Formation energy, mean nearest-neighbour distance and elastic constant C12 for a set of crystals of space group P4mm

For 13 crystals of space group P4mm, the formation energy, mean nearest-neighbour distance and elastic constant C12 were calculated with PET-OMat-S, using UPET, and the results are collected in the following table.

| crystal | formation energy (eV/atom) | mean nearest-neighbour distance (Å) | C12 (GPa) |
|---|---|---|---|
| Fe2Cu2AsP | 0.02 | 2.292 | 130 |
| Ru4SbP | 0.02 | 2.378 | 121 |
| Ru4GeP | -0.11 | 2.336 | 144 |
| Ru4AsP | -0.11 | 2.313 | 155 |
| MnCoPt6 | -0.21 | 2.748 | 171 |
| TiTaNbCo9 | -0.22 | 2.543 | 168 |
| Al3Ni2Cu3 | -0.22 | 2.489 | 149 |
| TiCo3Rh3Mo | -0.30 | 2.567 | 167 |
| TiPtRuW | -0.32 | 2.597 | 213 |
| Ti2Ta2NiRu5 | -0.40 | 2.647 | 171 |
| Al2Ni2CuPt | -0.44 | 2.497 | 158 |
| Al3GaFeNi3 | -0.51 | 2.487 | 132 |
| CaZrPd6B | -0.66 | 2.497 | 99 |

The highest elastic constant C12 in the table is found for TiPtRuW, at 213 GPa, and the lowest elastic constant C12 for CaZrPd6B, at 99 GPa. The elastic constant C12 and the mean nearest-neighbour distance are seen to rise together in most cases, so that crystals with a higher elastic constant C12 tend to show a larger mean nearest-neighbour distance. The trend does not hold for Ru4AsP and CaZrPd6B: although Ru4AsP has the higher elastic constant C12 of the two (155 GPa against 99 GPa), its mean nearest-neighbour distance of 2.313 Å is smaller than the 2.497 Å of CaZrPd6B. The table may be divided into the 4 crystals that contain titanium and the others. The mean elastic constant C12 is 180 GPa in the first group and 140 GPa in the second.